Computed maximum atomic spin moment and gap between filled and empty levels of point defects in crystals that contain oxygen

HSE06 calculations in VASP gave the maximum atomic spin moment and gap between filled and empty levels listed here for 14 point defects in crystals that contain oxygen. The structures used here came from an earlier relaxation with r2SCAN.

```json
[
  {"crystal": "Mg4NiO5", "crystal structure": "C2/m", "defect": "Fe-doped, cell of 50 atoms", "max. spin moment of an atom (μB)": 3.64, "gap between filled and empty levels (eV)": 3.308},
  {"crystal": "HfVO4", "crystal structure": "Pmn2_1", "defect": "Hf-on-V antisite, cell of 24 atoms", "max. spin moment of an atom (μB)": 1.01, "gap between filled and empty levels (eV)": 2.711},
  {"crystal": "SrNi4O8", "crystal structure": "R-3m", "defect": "Pd-doped, cell of 26 atoms", "max. spin moment of an atom (μB)": 0.88, "gap between filled and empty levels (eV)": 1.615},
  {"crystal": "ZnCdO2", "crystal structure": "Cm", "defect": "25% Cu", "max. spin moment of an atom (μB)": 0.76, "gap between filled and empty levels (eV)": 1.552},
  {"crystal": "GaPbBO4", "crystal structure": "Pnma", "defect": "B vacancy, cell of 27 atoms", "max. spin moment of an atom (μB)": 0.78, "gap between filled and empty levels (eV)": 1.399},
  {"crystal": "TiO2", "crystal structure": "Pnma", "defect": "6.25% Sb", "max. spin moment of an atom (μB)": 0.35, "gap between filled and empty levels (eV)": 0.650},
  {"crystal": "Na6BrClO2", "crystal structure": "Fm-3m", "defect": "Br vacancy, cell of 39 atoms", "max. spin moment of an atom (μB)": 0.01, "gap between filled and empty levels (eV)": 0.475},
  {"crystal": "Bi2SeO2", "crystal structure": "I4/mmm", "defect": "Re-doped, cell of 45 atoms", "max. spin moment of an atom (μB)": 1.75, "gap between filled and empty levels (eV)": 0.458},
  {"crystal": "SrAu2O4", "crystal structure": "I4_1/a", "defect": "Au interstitial, cell of 29 atoms", "max. spin moment of an atom (μB)": 0.22, "gap between filled and empty levels (eV)": 0.376},
  {"crystal": "Mg2BiSb3O12", "crystal structure": "Cmm2", "defect": "Mg vacancy (site 1 of 2), cell of 35 atoms", "max. spin moment of an atom (μB)": 0.46, "gap between filled and empty levels (eV)": 0.276},
  {"crystal": "Ba2LaRuO6", "crystal structure": "R-3", "defect": "F-doped, cell of 30 atoms", "max. spin moment of an atom (μB)": 2.18, "gap between filled and empty levels (eV)": 0.269},
  {"crystal": "In2CdO4", "crystal structure": "spinel", "defect": "6.25% Mg", "max. spin moment of an atom (μB)": 0.11, "gap between filled and empty levels (eV)": 0.220},
  {"crystal": "SrSnO3", "crystal structure": "Imma", "defect": "16.7% P", "max. spin moment of an atom (μB)": 0.37, "gap between filled and empty levels (eV)": 0.140},
  {"crystal": "BiFeO3", "crystal structure": "R3c", "defect": "Mn-doped, cell of 30 atoms", "max. spin moment of an atom (μB)": 4.14, "gap between filled and empty levels (eV)": 0.000}
]
```

Across these crystals, the maximum atomic spin moment showed no clear dependence on the gap between filled and empty levels. Of the crystals listed, Mn-doped BiFeO3 had the largest maximum atomic spin moment, 4.14 μB, and the Br vacancy in Na6BrClO2 the smallest maximum atomic spin moment, 0.01 μB.